# Calculated density and mean nearest-neighbour distance for crystals of space group Cc

The table below lists the density and mean nearest-neighbour distance of 11 crystals of space group Cc, calculated with SevenNet-0+D3(BJ) in SevenNet. No calculation is involved in the mean atomic mass, which is fixed by the chemical formula. It should be kept in mind that not every crystal considered here is known to be synthesisable. Some exist only as calculated structures.

```json
[
  {"crystal": "Lu4NbGaO10", "density (g/cm³)": 7.54, "mean atomic mass (u)": 64, "mean nearest-neighbour distance (Å)": 1.9615},
  {"crystal": "Lu4NbAlO10", "density (g/cm³)": 7.36, "mean atomic mass (u)": 61, "mean nearest-neighbour distance (Å)": 1.9360},
  {"crystal": "Lu4NbInO10", "density (g/cm³)": 7.31, "mean atomic mass (u)": 67, "mean nearest-neighbour distance (Å)": 2.0191},
  {"crystal": "AlGaInN3", "density (g/cm³)": 5.70, "mean atomic mass (u)": 42, "mean nearest-neighbour distance (Å)": 1.9467},
  {"crystal": "AlGaSbN3", "density (g/cm³)": 5.58, "mean atomic mass (u)": 43, "mean nearest-neighbour distance (Å)": 1.9077},
  {"crystal": "Ga3InAs4", "density (g/cm³)": 5.34, "mean atomic mass (u)": 78, "mean nearest-neighbour distance (Å)": 2.4799},
  {"crystal": "MgZn3O4", "density (g/cm³)": 4.88, "mean atomic mass (u)": 36, "mean nearest-neighbour distance (Å)": 1.9798},
  {"crystal": "Si2GeN4", "density (g/cm³)": 4.33, "mean atomic mass (u)": 26, "mean nearest-neighbour distance (Å)": 1.7515},
  {"crystal": "ScAlGaN3", "density (g/cm³)": 4.27, "mean atomic mass (u)": 31, "mean nearest-neighbour distance (Å)": 1.9323},
  {"crystal": "SiGeN2O", "density (g/cm³)": 3.74, "mean atomic mass (u)": 29, "mean nearest-neighbour distance (Å)": 1.7004},
  {"crystal": "AlGaO3", "density (g/cm³)": 3.46, "mean atomic mass (u)": 29, "mean nearest-neighbour distance (Å)": 1.7490}
]
```

Crystals with a higher density tend to have a higher mean atomic mass as well, although the relation is not strict. The trend does not hold for all pairs. The density of Lu4NbAlO10 is higher than that of Ga3InAs4 (7.36 g/cm³ against 5.34 g/cm³), but its mean atomic mass is lower (61 u against 78 u). Since density is mean atomic mass over volume per atom, heavier atoms can be outweighed by a larger volume per atom. This is the case for Ga3InAs4, whose volume per atom of 24.22 Å³ exceeds the 13.82 Å³ of Lu4NbAlO10, making Ga3InAs4 the less dense of the two.